The table lists mean nearest-neighbour distance, density and band gap for 6 crystals that contain oxygen, calculated with PBEsol in VASP 6.6.1. The mean atomic mass is not a calculated result. It follows from the formula. These calculations do not show whether all of these crystals can be made, and some exist only on paper.

| crystal | structure | mean nearest-neighbour distance (Å) | density (g/cm³) | band gap (eV) | mean atomic mass (u) |
|---|---|---|---|---|---|
| Zr2SiGeO8 | P3m1 | 1.77 | 2.39 | 3.82 | 34.26 |
| TaNbCr2O8 | Imm2 | 1.93 | 6.53 | 0.63 | 42.15 |
| MoSO | P4/nmm | 2.24 | 5.82 | 0.00 | 48.00 |
| Ba3SrBi2O9 | P-3m1 | 2.27 | 7.12 | 0.25 | 70.77 |
| HgO2 | Pa-3 | 1.77 | 9.29 | 0.00 | 77.53 |
| Cs12Br5Cl3O2 | R32 | 3.10 | 4.02 | 2.09 | 96.94 |

Where the density is higher, the band gap is smaller in most cases. Ba3SrBi2O9 and MoSO run against this: Ba3SrBi2O9 has the higher density (7.12 g/cm³ against 5.82 g/cm³), yet its band gap is larger, 0.25 eV against 0.00 eV.